## A table of ionisation energy, surface energy and mean nearest-neighbour distance for films with (10-10) faces

The table lists the ionisation energy, surface energy and mean nearest-neighbour distance of 12 films with (10-10) faces, calculated with PBE in GPAW.

```
crystal         crystal structure    film  ionisation energy (eV)  surface energy (J/m²)  mean nearest-neighbour distance (Å)
RbMnBr3(10-10)           P6_3/mmc   6.6 Å                    4.66                  0.069                                 2.85
InSb(10-10)              wurtzite  12.1 Å                    4.56                  0.306                                 2.83
CdTe(10-10)              wurtzite  16.1 Å                    5.29                  0.182                                 2.82
Li3Bi(10-10)             P6_3/mmc   8.3 Å                    3.57                  0.864                                 2.66
GaSb(10-10)              wurtzite   7.6 Å                    4.59                  0.370                                 2.65
InP(10-10)               wurtzite   3.6 Å                    5.32                  0.408                                 2.51
AlAs(10-10)              wurtzite   3.5 Å                    5.62                  0.523                                 2.42
CuCl(10-10)              wurtzite  13.2 Å                    5.36                 -0.116                                 2.29
ZnS(10-10)                 P6_3mc  10.0 Å                    5.84                  0.508                                 2.28
Rb2SnF6(10-10)              P-3m1  16.1 Å                    7.41                  0.159                                 2.22
K2TiF6(10-10)               P-3m1   5.0 Å                    7.16                  0.196                                 2.09
ZnO(10-10)               wurtzite  14.2 Å                    5.82                  0.862                                 1.95
```

In this table, the mean nearest-neighbour distance and the surface energy show no clear relation. A similar mean nearest-neighbour distance does not mean a similar surface energy here: CuCl(10-10) and ZnS(10-10) have 2.29 Å and 2.28 Å, but -0.116 J/m² and 0.508 J/m². The surface energy of Li3Bi(10-10), 0.864 J/m², is the highest value in the table, and that of CuCl(10-10), -0.116 J/m², is the lowest.